The table below gives volume per atom and band gap for 12 crystals of space group F-43m that contain sulfur, all calculated with LDA using SIESTA. Keep in mind that some of these crystals exist only on paper. Whether all of them can be made is not something these calculations show.

\begin{tabular}{lrr}
\hline
crystal & volume per atom (Å³) & band gap (eV) \\
\hline
BaSiSO6 & 10.464 & 0.000 \\
Co4NiCuS8 & 13.991 & 0.000 \\
BeSO4 & 14.692 & 6.120 \\
NiCuRh4S8 & 15.901 & 0.000 \\
MgZnAl4S8 & 18.084 & 2.337 \\
Ag8SO3 & 18.690 & 0.440 \\
ZnSO4 & 19.220 & 5.093 \\
CuSO4 & 19.458 & 0.000 \\
CdZnS2 & 21.455 & 1.496 \\
Mg2SeS & 24.114 & 2.728 \\
HgSO4 & 24.361 & 2.204 \\
CsRbW4S12 & 25.946 & 0.000 \\
\hline
\end{tabular}

For ZnSO4 the volume per atom is 19.220 Å³ and for CuSO4 it is 19.458 Å³, nearly the same, while the band gap is 5.093 eV for ZnSO4 and 0.000 eV for CuSO4. I looked for a link between volume per atom and band gap here and did not find a clear one. For the crystals that contain copper, 3 in all, the band gap averages 0.000 eV. For the remaining ones it averages 2.269 eV.